Minimum direct gap, surface energy, electron affinity and ionisation energy across a set of films with (11-20) faces

Below are minimum direct gap, surface energy, electron affinity and ionisation energy for 15 films with (11-20) faces. Every value is a calculated result. The calculations used r2SCAN and were run in GPAW.

| crystal | crystal structure | film | minimum direct gap (eV) | surface energy (J/m²) | electron affinity (eV) | ionisation energy (eV) |
|---|---|---|---|---|---|---|
| CdHgS2(11-20) | R3m | 6.2 Å | 1.63 | 0.39 | 4.299 | 5.930 |
| AlGaSbAs(11-20) | P3m1 | 8.4 Å | 1.74 | 0.56 | 3.929 | 5.280 |
| Ba2Li2CS(11-20) | P-6m2 | 6.2 Å | 0.43 | 0.54 | 2.053 | 2.409 |
| Si3C(11-20) | P3m1 | 6.7 Å | 0.74 | 0.75 | 4.477 | 4.847 |
| CdPbTeS(11-20) | R3m | 8.4 Å | 1.93 | 0.22 | 3.600 | 5.093 |
| YAlO3(11-20) | R-3c | 10.6 Å | 4.76 | 1.51 | 2.035 | 6.795 |
| BaMgC2O6(11-20) | R-3m | 10.1 Å | 4.50 | 0.91 | 2.410 | 6.857 |
| ZnHgSe2(11-20) | R3m | 6.2 Å | 1.54 | 0.28 | 4.229 | 5.769 |
| CdSnAs2(11-20) | R-3m | 4.0 Å | 1.72 | 0.28 | 3.907 | 5.399 |
| AlSb(11-20) | wurtzite | 8.7 Å | 1.63 | 0.58 | 3.733 | 5.325 |
| CsAsF6(11-20) | R-3 | 7.4 Å | 6.66 | 0.09 | 3.033 | 9.693 |
| NaSbO3(11-20) | R-3 | 10.7 Å | 2.77 | 1.20 | 4.564 | 7.335 |
| Ca2PI(11-20) | R-3m | 8.6 Å | 1.89 | 0.77 | 2.055 | 3.941 |
| MgCdS2(11-20) | R3m | 6.1 Å | 2.87 | 0.59 | 3.447 | 6.276 |
| HfSiC2(11-20) | R3m | 9.8 Å | 1.17 | 1.51 | 2.767 | 3.799 |

The highest ionisation energy in the table is that of CsAsF6(11-20), 9.693 eV. The lowest is that of Ba2Li2CS(11-20), 2.409 eV. In this table, a higher ionisation energy tends to go with a larger minimum direct gap. The tendency has exceptions.

Compare ZnHgSe2(11-20) with Ca2PI(11-20). The ionisation energy is 5.769 eV for ZnHgSe2(11-20) and 3.941 eV for Ca2PI(11-20), so it is higher for ZnHgSe2(11-20). The minimum direct gap is 1.54 eV for ZnHgSe2(11-20) and 1.89 eV for Ca2PI(11-20), which is smaller for ZnHgSe2(11-20). Averaged over the 3 crystals that contain oxygen, the ionisation energy is 6.996 eV. Averaged over the others, it is 5.313 eV.